Point defects in crystals that contain silicon and their calculated gap between filled and empty levels and defect formation energy

The table summarizes the gap between filled and empty levels and defect formation energy computed for 11 point defects in crystals that contain silicon, using the PBEsol method as implemented in Quantum ESPRESSO.

| crystal | crystal structure | defect | gap between filled and empty levels (eV) | defect formation energy (eV) |
|---|---|---|---|---|
| Si3Ge3N8 | R3 | Si-on-Ge antisite, cell of 28 atoms | 3.1 | −2.476 |
| TiSi3O8 | Cmmm | Ti-on-Si antisite (site 2 of 2), cell of 24 atoms | 1.7 | −0.542 |
| W2MoSi6 | C222 | Si vacancy (next to 3 Mo, 5 Si and 2 W), cell of 35 atoms | 0.0 | 1.390 |
| Si7Ge | Pm | Si vacancy (site 4 of 7), cell of 31 atoms | 0.0 | 3.564 |
| SiGeSn2 | R3m | Ge vacancy, cell of 27 atoms | 0.0 | 1.673 |
| Si4Ge | C2 | Ge vacancy, cell of 29 atoms | 0.0 | 3.607 |
| Mg2Si | antifluorite | Mg-on-Si antisite, cell of 24 atoms | 0.0 | 2.556 |
| Si2GeSn3 | P3m1 | Ge-on-Sn antisite (next to 3 Si and 1 Sn), cell of 24 atoms | 0.0 | 0.066 |
| SiGe3 | P-4m2 | Ge vacancy (next to 2 Ge and 2 Si), cell of 31 atoms | 0.0 | 3.202 |
| SiGe | P3m1 | Ge vacancy (site 1 of 4), cell of 31 atoms | 0.0 | 3.272 |
| OsSi | P2_13 | Si vacancy, cell of 31 atoms | 0.0 | 2.865 |

Crystals with a higher defect formation energy tend to show a smaller gap between filled and empty levels. The upper end of the defect formation energy range is occupied by the Ge vacancy in Si4Ge (3.607 eV) and the lower end by the Si-on-Ge antisite in Si3Ge3N8 (−2.476 eV). The defect energies are calculated for neutral defects, with atoms exchanged with the pure elements.